The table lists the formation energy, maximum atomic spin moment and lattice parameter a of 12 crystals of space group Aea2 that contain oxygen, calculated with PBE+U in VASP 6.6.1.

```
crystal,formation energy (eV/atom),max. spin moment of an atom (μB),a (Å)
Na2Li3MnO4,-1.86,3.8,4.93
Li5MnO4,-2.09,3.8,4.59
SrNb2Ni2O9,-2.29,2.0,5.67
CaV2Bi2O9,-2.31,0.0,5.46
NbCr2O6,-2.35,2.7,5.35
Ba3VCoO7,-2.60,2.9,5.60
SrNb2Fe2O9,-2.63,4.2,5.56
Sr3MnCrO7,-2.66,3.0,5.48
BaLaCoO4,-2.73,2.9,5.50
Ba3NbCoO7,-2.83,2.9,5.73
SrNb2V2O9,-2.89,1.9,5.64
Ba3TaMnO7,-3.08,3.9,5.74
```

The smallest lattice parameter a in the table belonged to Li5MnO4 (4.59 Å), the largest to Ba3TaMnO7 (5.74 Å). Crystals with a higher formation energy mostly had a smaller lattice parameter a. One exception was SrNb2Ni2O9: its formation energy was higher than that of Sr3MnCrO7 (-2.29 eV/atom against -2.66 eV/atom), yet its lattice parameter a was larger (5.67 Å against 5.48 Å).